9 point defects in crystals that contain gold, each with its defect formation energy and maximum shift of a host atom. The numbers come from my MACE-MPA-0 calculations in MACE 0.3.16.

```
crystal    crystal structure                                                defect  defect formation energy (eV)  max. shift of a host atom (Å)
AuSn4                   C2/c                          Au vacancy, cell of 29 atoms                          0.92                          0.252
SrAu2                 P6/mmm                     Au interstitial, cell of 37 atoms                          1.64                          1.294
ThAu2                 P6/mmm                     He interstitial, cell of 37 atoms                          0.54                          0.048
AlAuO2              P6_3/mmc                      H interstitial, cell of 33 atoms                          0.74                          0.102
Li2AuGe                F-43m  Li vacancy (next to 4 Au and 4 Li), cell of 31 atoms                          1.01                          0.522
AuO                     C2/c            Au vacancy (next to 2 O), cell of 31 atoms                          0.50                          0.092
LiLa4AuO8               Cmmm            La vacancy (site 2 of 2), cell of 27 atoms                         11.92                          0.354
CuAu3             Cu3Au type                          Au vacancy, cell of 31 atoms                          0.65                          0.097
Li3Au                  Fm-3m           Li vacancy (next to 8 Li), cell of 31 atoms                         -0.14                          0.180
```

Crystals with a higher defect formation energy mostly have a larger maximum shift of a host atom too. One exception: the He interstitial in ThAu2 has a higher defect formation energy than the Li vacancy in Li3Au, 0.54 eV against -0.14 eV, but its maximum shift of a host atom is smaller, 0.048 Å against 0.180 Å. The La vacancy in LiLa4AuO8 has the highest defect formation energy in the table, 11.92 eV. The Li vacancy in Li3Au has the lowest, -0.14 eV. Averaged over the 3 crystals that contain oxygen, the defect formation energy is 4.39 eV. For the others it is 0.77 eV. Defect energies are for neutral defects, with atoms exchanged with the pure elements.